For 8 crystals that contain oxygen we calculated effective hole mass, refractive index, static permittivity and effective electron mass with PBEsol, using VASP 6.6.1, and collected the results in the table.

```
crystal           hole mass (mₑ)  long-wavelength refractive index  static relative permittivity  electron mass (mₑ)
MgHfZnSnO6 (R3)            2.597                              2.08                         17.02                0.33
SiGeSn2O8 (P2/m)           1.360                              2.08                         13.65                0.23
HfSiGe2O8 (Cmmm)           1.685                              2.09                         27.97                0.33
ScGa3O6 (R3)               1.874                              2.13                         16.83                0.31
LuScO3 (P-3m1)             0.833                              2.19                         24.68                1.13
HfO2 (Pbca)                1.674                              2.21                         17.86                0.90
Lu2InSbO6 (R3)             2.236                              2.32                         45.32                1.49
PbGeO3 (C2/m)              0.594                              2.53                         17.41                0.61
```

Lu2InSbO6 tops the table in static permittivity with 45.32, while SiGeSn2O8 comes last with 13.65. In most pairs, the crystal with the larger effective electron mass also has the higher static permittivity. The tendency does not hold for HfO2 and HfSiGe2O8. The effective electron mass of HfO2 is larger, at 0.90 mₑ against 0.33 mₑ, but its static permittivity is lower: 17.86 against 27.97.